This entry gives the calculated lattice parameter b and mean nearest-neighbour distance for 11 crystals of space group P2/m that contain nitrogen, obtained with MACE-MPA-0 in MACE. The formula gives the mean atomic mass directly. It is not an outcome of the calculations.

```
crystal      mean atomic mass (u)  b (Å)  mean nearest-neighbour distance (Å)
Y6ScAlN8                    44.84  3.380                               2.3592
YScInN3                     48.45  3.361                               2.3370
Y2Sc2AlInN6                 41.13  3.308                               2.2701
YSc2InN4                    43.71  3.306                               2.2931
ZrHfCN                      73.93  3.265                               2.2999
Zr3Hf5N8                    79.89  3.222                               2.2554
Sc5AlN6                     27.98  3.151                               2.2047
Sc5Al3N8                    26.11  3.091                               2.1087
HfTiCr2N4                   48.30  3.078                               2.0940
Ti6CN5                      30.77  3.009                               2.1105
Al5InN6                     27.81  2.963                               2.0501
```

Of all entries, Y6ScAlN8 has the largest mean nearest-neighbour distance (2.3592 Å) and Al5InN6 the smallest mean nearest-neighbour distance (2.0501 Å). As a rule, the lattice parameter b is larger where the mean nearest-neighbour distance is larger, with some exceptions. Against the trend, the lattice parameter b of ZrHfCN is smaller than that of Y2Sc2AlInN6, 3.265 Å against 3.308 Å, although its mean nearest-neighbour distance is larger, 2.2999 Å against 2.2701 Å.